## Formation energy, mean nearest-neighbour distance and density of crystals of space group Fmmm

Using SevenNet 0.13.0, I obtained the formation energy, mean nearest-neighbour distance and density of 12 crystals of space group Fmmm at the SevenNet-l3i5 level. These calculated values are listed in the table.

```
crystal     formation energy (eV/atom)  mean nearest-neighbour distance (Å)  density (g/cm³)
Ca2InGe                         -0.523                               3.1011              4.2
TaW6                            -0.036                               2.7516             18.5
W4Mo                            -0.021                               2.7491             17.1
WMo2                            -0.018                               2.7403             13.0
TaW2                            -0.099                               2.7369             18.1
FePd2Pt                         -0.099                               2.6944             13.2
HfTaSi                          -0.629                               2.6663             12.3
VMo2Si6                         -0.477                               2.5903              5.7
NbReB                           -0.433                               2.4011             12.7
Zr2CN                           -1.345                               2.3235              6.8
Sc3InN4                         -1.368                               2.2701              5.3
Si6GeSnO16                      -2.264                               1.8037              4.8
```

The formation energy and the mean nearest-neighbour distance broadly go together in this table. A higher formation energy usually comes with a larger mean nearest-neighbour distance. This does not hold for TaW2 and Ca2InGe. Although TaW2 has the higher formation energy (-0.099 eV/atom against -0.523 eV/atom), its mean nearest-neighbour distance (2.7369 Å) is smaller than that of Ca2InGe (3.1011 Å). A further exception is found for WMo2 and TaW6: WMo2 has the higher formation energy (-0.018 eV/atom against -0.036 eV/atom), yet its mean nearest-neighbour distance of 2.7403 Å is smaller than the 2.7516 Å of TaW6. In this set, the mean nearest-neighbour distance is largest for Ca2InGe and smallest for Si6GeSnO16, at 3.1011 Å and 1.8037 Å respectively.